The calculations cover 10 crystals of space group R-3m that contain selenium. They were run with PET-OMat-S+D3(BJ) in UPET. The table collects the resulting mean nearest-neighbour distance and formation energy. Note the difference in origin: the mean atomic mass is set by the formula, while the other values are calculated.

| crystal | mean atomic mass (u) | mean nearest-neighbour distance (Å) | formation energy (eV/atom) |
|---|---|---|---|
| Bi2Te2Se | 150 | 3.0578 | -0.3050 |
| Sb2Te2Se | 116 | 2.9818 | -0.1985 |
| Bi2TeSe2 | 141 | 2.9476 | -0.3080 |
| La2Se3 | 103 | 2.9351 | -1.8911 |
| Sb2TeSe2 | 106 | 2.8820 | -0.1983 |
| As2Te2Se | 97 | 2.8012 | -0.0729 |
| MgZnSe2 | 62 | 2.6706 | -0.8357 |
| CsPt2Se3 | 127 | 2.6480 | -0.5991 |
| P2Se3 | 60 | 2.5480 | 0.0305 |
| MgSc2Se4 | 61 | 2.5411 | -1.3298 |

The range of the formation energy runs from -1.8911 eV/atom for La2Se3 to 0.0305 eV/atom for P2Se3. In this table, knowing the formation energy of a crystal tells us little about its mean nearest-neighbour distance.

The series As2Te2Se -0.0729 eV/atom, Sb2Te2Se -0.1985 eV/atom, Bi2Te2Se -0.3050 eV/atom replaces one element by the next one down its group. The formation energy goes down every time. Among the crystals that contain tellurium, 5 in all, the mean formation energy is -0.2165 eV/atom. Among the remaining ones it is -0.9250 eV/atom.